## Calculated density of states near the Fermi level and defect formation energy for point defects in crystals that contain platinum

The table lists the density of states near the Fermi level and defect formation energy of 16 point defects in crystals that contain platinum, calculated with PBEsol in VASP 6.6.1.

| crystal | crystal structure | defect | DOS within 0.4 eV of the Fermi level (states/eV per atom) | defect formation energy (eV) |
|---|---|---|---|---|
| Ni3Pd2PtSi3 | Amm2 | Ni vacancy (site 1 of 2), cell of 35 atoms | 0.26 | 1.4 |
| Co2PdPtSi4 | Pm | Pt-on-Co antisite (next to 2 Co, 2 Pd and 6 Si), cell of 32 atoms | 0.26 | −0.1 |
| Pt2Si3 | P6_3/mmc | Pt vacancy, cell of 29 atoms | 0.26 | 1.1 |
| PdPtSi2 | P2_1/m | Pt vacancy, cell of 31 atoms | 0.26 | 2.4 |
| Pt2Si | I4/mmm | Pt interstitial, cell of 25 atoms | 0.26 | 2.3 |
| In7Pt3 | Im-3m | Pt-on-In antisite (7-fold site), cell of 40 atoms | 0.34 | 2.5 |
| LaPt2Si2 | I4/mmm | La interstitial, cell of 26 atoms | 0.36 | 4.5 |
| YCdPt | I4mm | Cd vacancy, cell of 26 atoms | 0.40 | 0.1 |
| In4AuPt | R-3m | Au vacancy, cell of 23 atoms | 0.41 | 1.3 |
| PdPtSi | I-4m2 | Pt-on-Si antisite, +3% biaxial strain in the (001) plane, cell of 24 atoms | 0.43 | 3.2 |
| Ti3PtSi4 | Pm | B interstitial, cell of 33 atoms | 0.53 | 0.4 |
| Cu6PtRh | P-6m2 | Pt-on-Cu antisite (site 1 of 2), cell of 24 atoms | 0.66 | 0.0 |
| Pt2Mo | Immm | Mo vacancy, cell of 26 atoms | 0.67 | 1.7 |
| FePt3 | Cu3Au type | Pt vacancy, cell of 31 atoms | 1.02 | 1.4 |
| Mn2Ni3Pt3 | P4mm | Ni-on-Mn antisite (next to 8 Ni and 4 Pt), cell of 32 atoms | 1.04 | 0.9 |
| CoNiPt2 | Cmmm | Pt vacancy (site 1 of 2), cell of 31 atoms | 1.35 | 2.2 |

The table shows no clear relation between the density of states near the Fermi level and the defect formation energy. Crystals that contain nickel, 3 in all, average 0.88 states/eV per atom in density of states near the Fermi level, against 0.45 states/eV per atom for the remainder.